**Band gaps across crystals of space group P3m1**

This table brings together 13 crystals of space group P3m1 and reports their band gaps, which we compute with HSE06@PBE in GPAW. All calculations start from structures that r2SCAN had already relaxed. The calculations play no part in the mean atomic mass, which the formula already gives.

```json
[
  {"crystal": "Zn3TeSeS", "band gap (eV)": 1.186, "mean atomic mass (u)": 72.46},
  {"crystal": "YGaN2", "band gap (eV)": 2.405, "mean atomic mass (u)": 46.66},
  {"crystal": "AlGa3In2P6", "band gap (eV)": 1.536, "mean atomic mass (u)": 54.30},
  {"crystal": "LaYIn2O6", "band gap (eV)": 2.754, "mean atomic mass (u)": 55.35},
  {"crystal": "Al2InBN4", "band gap (eV)": 2.426, "mean atomic mass (u)": 29.45},
  {"crystal": "MgZn7Se2S6", "band gap (eV)": 2.640, "mean atomic mass (u)": 52.02},
  {"crystal": "Zn6TeSe3S2", "band gap (eV)": 1.151, "mean atomic mass (u)": 68.41},
  {"crystal": "Zn2BeS3", "band gap (eV)": 4.010, "mean atomic mass (u)": 39.33},
  {"crystal": "AlGa4InP6", "band gap (eV)": 1.804, "mean atomic mass (u)": 50.54},
  {"crystal": "SiGe2", "band gap (eV)": 1.029, "mean atomic mass (u)": 57.78},
  {"crystal": "MgZnSe2", "band gap (eV)": 2.642, "mean atomic mass (u)": 61.91},
  {"crystal": "HgPbTe2", "band gap (eV)": 0.886, "mean atomic mass (u)": 165.75},
  {"crystal": "Na12Zn2SeS7", "band gap (eV)": 3.063, "mean atomic mass (u)": 32.27}
]
```

The table shows a tendency for the band gap to decrease as the mean atomic mass increases. Compare LaYIn2O6 with YGaN2: the mean atomic mass of LaYIn2O6, 55.35 u, exceeds that of YGaN2, 46.66 u, yet the band gap of LaYIn2O6, 2.754 eV, is larger than the 2.405 eV of YGaN2. A further exception involves MgZnSe2 and AlGa4InP6. The mean atomic mass of MgZnSe2 is higher than that of AlGa4InP6 (61.91 u versus 50.54 u), but the band gap of MgZnSe2, at 2.642 eV, is larger than the 1.804 eV of AlGa4InP6.